# Calculated volume per atom, band gap and density of crystals that contain iodine

Below are 11 crystals that contain iodine. For each one, VASP calculations at the optB88-vdW level give the volume per atom, band gap and density shown.

```
crystal	structure	volume per atom (Å³)	band gap (eV)	density (g/cm³)
LiI	wurtzite	32.53	4.386	3.4
CdI2	R-3m	36.69	1.880	5.5
Ca2PI	R-3m	29.31	1.641	3.4
AgI	P4/nmm	31.74	1.219	6.1
CuI	R3m	27.91	1.125	5.7
CuI	zinc blende	27.90	1.110	5.7
Cu4ICl3	P-43m	21.64	0.632	4.7
W4PI	P4mm	18.68	0.000	13.2
As4PI	P4mm	24.92	0.000	5.1
Sb4PI	P4mm	31.03	0.000	5.8
Ta4PI	P4mm	20.30	0.000	12.0
```

CdI2 has the largest volume per atom in the table, 36.69 Å³, and W4PI has the smallest, 18.68 Å³. You can see a tendency for the band gap to be larger where the volume per atom is larger. Compare Sb4PI and CuI (zinc blende): the volume per atom is 31.03 Å³ for Sb4PI and 27.90 Å³ for CuI (zinc blende), while the band gap is 0.000 eV and 1.110 eV. So Sb4PI has the larger volume per atom but a smaller band gap. The 5 crystals that contain phosphorus have a mean volume per atom of 24.85 Å³. The others average 29.73 Å³.